## Crystals of three elements: volume per atom and formation energy

Below are 16 crystals of three elements with their volume per atom and formation energy, all computed with PET-OMat-S using UPET 0.3.1.

```
crystal            volume per atom (Å³)  formation energy (eV/atom)
Al5In4Ni6 (R3)                    15.72                       −0.37
Mg4Se3S (P-6m2)                   24.26                       −1.25
SrPd2As2 (I4/mmm)                 20.40                       −0.76
CrWN2 (P-6m2)                      9.57                       −0.41
Ga4As3P (Amm2)                    23.06                       −0.35
HfTi7N8 (P2/m)                     9.90                       −1.78
Si5Ge2C3 (Cm)                     14.10                        0.17
ScBP2 (P-3m1)                     15.06                       −0.41
K3Mn2Cl7 (I4/mmm)                 27.46                       −1.70
Al2Ga3N5 (R3m)                    11.31                       −0.88
VMnP (P4/nmm)                     12.23                       −0.71
TiAl2Pt (Pmn2_1)                  15.50                       −0.71
FeAuSi2 (Pmn2_1)                  14.26                       −0.08
GaBC (P-6m2)                      10.80                        0.24
Li6BiN (P-6m2)                    15.39                       −0.23
Cd2TeSe (P4/mmm)                  26.39                       −0.35
```

A plot of formation energy against volume per atom for these crystals would show scatter rather than a trend. No crystal in the table exceeds K3Mn2Cl7 in volume per atom (27.46 Å³), and none falls below CrWN2 (9.57 Å³). Mean volume per atom: 11.54 Å³ for the 4 crystals that contain nitrogen, 18.27 Å³ for the remaining ones.